Calculated outward shift of the neighbours and maximum shift of a host atom of iron vacancies

The table below lists the outward shift of the neighbours and maximum shift of a host atom of 7 iron vacancies, as calculated with MEAM in LAMMPS.

| crystal | crystal structure | defect | mean outward shift of neighbours (Å) | max. shift of a host atom (Å) |
|---|---|---|---|---|
| MnFe2Ni5 | C222 | Fe vacancy, cell of 31 atoms | -0.02 | 0.1 |
| FePt | R-3m | Fe vacancy, cell of 31 atoms | 0.00 | 0.0 |
| FeCoNi | P3m1 | Fe vacancy, cell of 26 atoms | -0.01 | 0.0 |
| Fe7Pt | Im-3m | Fe vacancy (next to 6 Fe and 2 Pt), cell of 31 atoms | -0.07 | 0.1 |
| FeCo | R-3m | Fe vacancy, cell of 31 atoms | -0.03 | 0.0 |
| Fe2Ni3 | R-3m | Fe vacancy, cell of 34 atoms | -0.02 | 0.0 |
| Fe | bcc | Fe vacancy, cell of 31 atoms | -0.07 | 0.1 |

Of the crystals in the table, 3 contain nickel. Their mean outward shift of the neighbours is -0.02 Å, while that of the remaining crystals is -0.04 Å. The outward shift of the neighbours and the maximum shift of a host atom move in opposite directions in most cases, though not in every pair of crystals. The Fe vacancy in MnFe2Ni5 departs from this trend. Its outward shift of the neighbours is larger than that of the Fe vacancy in FeCo (-0.02 Å against -0.03 Å), yet its maximum shift of a host atom is larger (0.1 Å against 0.0 Å).